Computed values of the minimum optical phonon frequency and elastic constant C11 are given for 8 crystals that contain cadmium. We used PET-OMat-S+D3(BJ) within UPET.

\begin{tabular}{lrrr}
\hline
crystal & structure & min. optical phonon at Γ (cm⁻¹) & C11 (GPa) \\
\hline
CdSnS2 & R3m & 23.7 & 16 \\
CdHgCl4 & P-4m2 & 24.6 & 49 \\
Cd2AsBr & R3m & 29.2 & 64 \\
Cd6TeS5 & P31m & 35.4 & 75 \\
Cd5Te4Se & I-4 & 36.8 & 55 \\
ZnCdSe2 & P3m1 & 39.0 & 77 \\
BaCd2AsP & P4mm & 54.1 & 80 \\
Zn3CdO4 & P-4m2 & 61.9 & 181 \\
\hline
\end{tabular}

Crystals with a higher elastic constant C11 tend to have a higher minimum optical phonon frequency. The trend is not strict. Cd2AsBr and Cd5Te4Se run against this trend. Cd2AsBr has the higher elastic constant C11 (64 GPa against 55 GPa). Yet its minimum optical phonon frequency is lower (29.2 cm⁻¹ against 36.8 cm⁻¹). The elastic constant C11 reaches its maximum of 181 GPa for Zn3CdO4. Its minimum, 16 GPa, belongs to CdSnS2.